Crystals of space group Cm that contain arsenic: density, mean nearest-neighbour distance and formation energy

This table covers 11 crystals of space group Cm that contain arsenic. The columns give density, mean nearest-neighbour distance and formation energy, calculated with r2SCAN in VASP. No calculation is needed for the mean atomic mass. The formula gives it.

```
crystal       density (g/cm³)  mean nearest-neighbour distance (Å)  formation energy (eV/atom)  mean atomic mass (u)
AlGa5In2As8             5.183                                 2.47                     -0.4443                    75
Ga4Sb2AsP               5.197                                 2.46                     -0.2949                    79
Al5SbAs5P               3.884                                 2.45                     -0.4213                    55
Ca2As5P                 4.395                                 2.52                     -0.6843                    61
Ga3SbAs2                5.373                                 2.48                     -0.3470                    80
Al12Sb2AsP9             2.894                                 2.39                     -0.6081                    38
In2AsN                  6.197                                 2.33                     -0.0658                    80
Ta3Nb3AsP5              9.033                                 2.54                     -0.9932                    88
Al2GaInAs2P2            4.090                                 2.43                     -0.5224                    56
GaIn5As6                5.498                                 2.58                     -0.3896                    91
Ga5InSb5As              5.517                                 2.61                     -0.2415                    96
```

Crystals with a higher mean atomic mass mostly have a larger mean nearest-neighbour distance as well. Compare In2AsN and Ca2As5P. For In2AsN, the mean atomic mass is 80 u, for Ca2As5P it is 61 u. So the mean atomic mass of In2AsN is higher. But the mean nearest-neighbour distance of In2AsN, 2.33 Å, is smaller than that of Ca2As5P, 2.52 Å. Ga5InSb5As has the largest mean nearest-neighbour distance in the table, 2.61 Å. The smallest mean nearest-neighbour distance belongs to In2AsN, with 2.33 Å.